# Table of volume per atom, band gap and density for a set of crystals that contain lithium

Calculations with optB88-vdW in CP2K 2026.2 have now been completed for 14 crystals that contain lithium, and the table presents the resulting volume per atom, band gap and density. It should be stated that the mean atomic mass follows from the formula alone and is not a calculated quantity.

```
crystal     structure  volume per atom (Å³)  band gap (eV)  mean atomic mass (u)  density (g/cm³)
LiH          P6_3/mmc                   9.6            2.4                     4            0.684
Li2ClF           P3m1                  15.4            5.1                    17            1.847
Li2Al2SeS3         C2                  20.7            3.5                    30            2.442
LiAlO2          I-42d                  10.2            5.2                    16            2.680
SrLiP        P6_3/mmc                  22.2            1.5                    42            3.125
KLiSn4Cl10       I422                  27.0            2.9                    55            3.370
LiAgTcCl6          R3                  22.1            0.0                    47            3.554
BaLiP        P6_3/mmc                  25.9            1.0                    58            3.747
LiAlTe2         I-42d                  30.3            2.5                    72            3.966
LiCuH2         P4/mmm                   7.5            0.0                    18            4.012
Li2TaNbS6          R3                  19.4            0.8                    48            4.104
LiIO3            P6_3                  13.3            2.5                    36            4.537
LiIn2BiSe2      I-4m2                  31.1            0.0                   101            5.374
Li2GaAu         F-43m                  15.2            0.0                    70            7.672
```

- Crystals with a larger band gap tend to have a lower density, although the relation is not strict.
- LiIO3 and LiAgTcCl6 form an exception: the larger band gap belongs to LiIO3 (2.5 eV, compared with 0.0 eV), whereas its density (4.537 g/cm³) is higher than that of LiAgTcCl6 (3.554 g/cm³).
- A distinction can be drawn between the 3 crystals that contain aluminium, with a mean band gap of 3.7 eV, and the rest, with 1.5 eV.